**Computed values of band gaps for crystals that contain antimony**

The following table holds calculated band gaps for 8 crystals that contain antimony. The calculations used HSE06+D3(BJ) and were run in the unnamed code. Relaxation of the crystal structures had been done with PBEsol before the present calculations. Unlike the other columns, the mean atomic mass is taken from the formula, not from the calculations.

```
crystal	mean atomic mass (u)	band gap (eV)
Zr4Sb4C (I4/mmm)	96	0.000
GaIn3Sb3N (Pmm2)	99	0.000
Li4CuAuSb2 (R3m)	66	0.547
In5SbAs2P2 (Imm2)	91	0.547
B3Sb2P (P3m1)	51	1.045
Ga5SbAs2P2 (Imm2)	68	1.287
Al5SbAs2P2 (Imm2)	47	1.562
La2TaSbO8 (Cm)	59	4.860
```

On the whole, a larger band gap goes with a lower mean atomic mass. Ga5SbAs2P2 and Li4CuAuSb2 go against this tendency: Ga5SbAs2P2 has the larger band gap of the two (1.287 eV against 0.547 eV), yet its mean atomic mass, 68 u, is higher than that of Li4CuAuSb2, 66 u.